Here we compare 9 films that contain sulfur by their electron affinity and band gap. The values are not measured but calculated, with PBEsol in PySCF. The geometries were not relaxed with the method used here but beforehand with r2SCAN.

| crystal | crystal structure | film | electron affinity (eV) | band gap (eV) |
|---|---|---|---|---|
| Li2S(110) | antifluorite | 4.0 Å | 1.88 | 3.581 |
| KInS2(11-20) | R-3m | 3.9 Å | 2.61 | 2.612 |
| ZnPbS2(11-20) | R3m | 3.9 Å | 3.34 | 1.954 |
| SnPb4Se3S2(11-20) | R-3m | 8.5 Å | 3.53 | 0.882 |
| PbSnS2(010) | Amm2 | 8.1 Å | 4.14 | 1.032 |
| Cd3Se2S(010) | Cmc2_1 | 7.4 Å | 4.32 | 1.446 |
| Cd2SeS(10-10) | P6_3mc | 11.0 Å | 4.72 | 0.892 |
| PtS(101) | P4_2/mmc | 12.1 Å | 4.98 | 0.307 |
| Zr2HfS6(10-10) | P-3m1 | 8.1 Å | 5.32 | 1.245 |

Of all the crystals listed, Li2S(110) has the largest band gap (3.581 eV) and PtS(101) the smallest (0.307 eV). Crystals with a larger electron affinity mostly have a smaller band gap. Compare Zr2HfS6(10-10) with SnPb4Se3S2(11-20). The electron affinity of Zr2HfS6(10-10) is 5.32 eV, that of SnPb4Se3S2(11-20) 3.53 eV, and yet the band gap of Zr2HfS6(10-10) (1.245 eV) is larger than that of SnPb4Se3S2(11-20) (0.882 eV).